# Nitrogen interstitials and their maximum shift of a host atom and defect formation energy

Here are 6 nitrogen interstitials, and for each one we've got the maximum shift of a host atom and defect formation energy, computed with r2SCAN+rVV10 using the unnamed plane-wave code.

```
crystal  crystal structure                                                                       defect  max. shift of a host atom (Å)  defect formation energy (eV)
ThGa                  Pnma                                             N interstitial, cell of 33 atoms                          0.176                          -2.5
YIr2Si2             I4/mmm                                             N interstitial, cell of 26 atoms                          0.440                          -0.5
Al3NiPt                 Cm  N interstitial, −0.5% biaxial strain in the (11-20) plane, cell of 31 atoms                          0.319                           0.3
Mo                     bcc                                             N interstitial, cell of 33 atoms                          0.355                           0.5
B6PN5                 P31m                                             N interstitial, cell of 37 atoms                          0.586                           6.1
BN             zinc blende                                             N interstitial, cell of 33 atoms                          0.596                          12.0
```

The highest defect formation energy in the table belongs to the N interstitial in BN, at 12.0 eV, and the lowest to the N interstitial in ThGa, at -2.5 eV. There's a general trend here: the larger the maximum shift of a host atom, the higher the defect formation energy, more or less.

One exception is the N interstitial in YIr2Si2 against the N interstitial in Al3NiPt: the N interstitial in YIr2Si2 has the larger maximum shift of a host atom (0.440 Å versus 0.319 Å), but its defect formation energy is lower, -0.5 eV versus 0.3 eV. The maximum shift of a host atom of the N interstitial in B6PN5 is 0.586 Å, that of the N interstitial in BN is 0.596 Å, so hardly any difference. Their defect formation energy, though, is 6.1 eV versus 12.0 eV. These are neutral defects, and any atom added or removed is exchanged with its pure element.